Films that contain silicon: surface energy and mean nearest-neighbour distance

For 14 films that contain silicon, the surface energy and mean nearest-neighbour distance below were calculated with SevenNet-0 using SevenNet.

| crystal | crystal structure | film | surface energy (J/m²) | mean nearest-neighbour distance (Å) |
|---|---|---|---|---|
| SiO2(100) | P4_12_12 | 10.0 Å | 1.86 | 1.587 |
| SiGeO4(100) | Cmmm | 6.1 Å | 0.79 | 1.755 |
| Mg2SiSnN4(100) | I-4 | 4.7 Å | 1.51 | 1.896 |
| Co2NiSi6(11-20) | P-3m1 | 5.6 Å | 1.00 | 2.273 |
| CoSi2(111) | fluorite | 6.2 Å | 0.95 | 2.279 |
| CoNiSi4(001) | C2/m | 19.2 Å | 1.20 | 2.296 |
| RuSi(001) | P2_13 | 7.0 Å | 1.20 | 2.379 |
| VCo2Si(110) | Heusler | 8.0 Å | 1.43 | 2.379 |
| PtSi(001) | Pnma | 5.9 Å | 0.69 | 2.459 |
| WSi2(0001) | P6_422 | 11.1 Å | 1.10 | 2.528 |
| MoSi(001) | P2_13 | 7.3 Å | 1.70 | 2.549 |
| ZrWSi2(010) | Pmc2_1 | 20.0 Å | 2.15 | 2.563 |
| NbWSi4(010) | Cmmm | 8.0 Å | 1.28 | 2.591 |
| LaScSi(100) | I4/mmm | 8.7 Å | 0.97 | 2.909 |

The mean nearest-neighbour distance is largest for LaScSi(100) and smallest for SiO2(100), at 2.909 Å and 1.587 Å. No clear link between surface energy and mean nearest-neighbour distance appears here.